## Results table: Fermi velocity, net spin moment per atom and degree of spin polarisation near the Fermi level of crystals with the Heusler structure that contain germanium

Calculated with PBE in FLEUR, the Fermi velocity, net spin moment per atom and degree of spin polarisation near the Fermi level of 8 crystals with the Heusler structure that contain germanium are collected in the table below. Before these calculations, all structures were relaxed using PBEsol.

```
crystal  mean Fermi velocity (×10⁵ m/s)  net moment per atom (μB)  degree of spin polarisation (%)
VRuGe2                              4.8                       0.6                                2
TaRuGe2                             3.1                       0.4                                3
MnPd2Ge                             5.7                       1.0                               12
ZnCo2Ge                             2.6                       0.0                               18
Co2MoGe                             1.6                       0.7                               24
MnNi2Ge                             4.0                       1.0                               26
TbZn2Ge                             1.4                       1.4                               80
MnCo2Ge                             5.2                       1.2                               99
```

Of all entries, MnPd2Ge has the highest Fermi velocity at 5.7 ×10⁵ m/s, while TbZn2Ge has the lowest at 1.4 ×10⁵ m/s. There is no evident trend linking Fermi velocity to degree of spin polarisation near the Fermi level in the data below. For the 3 entries that contain manganese, the mean Fermi velocity comes to 5.0 ×10⁵ m/s. For the rest it is 2.7 ×10⁵ m/s.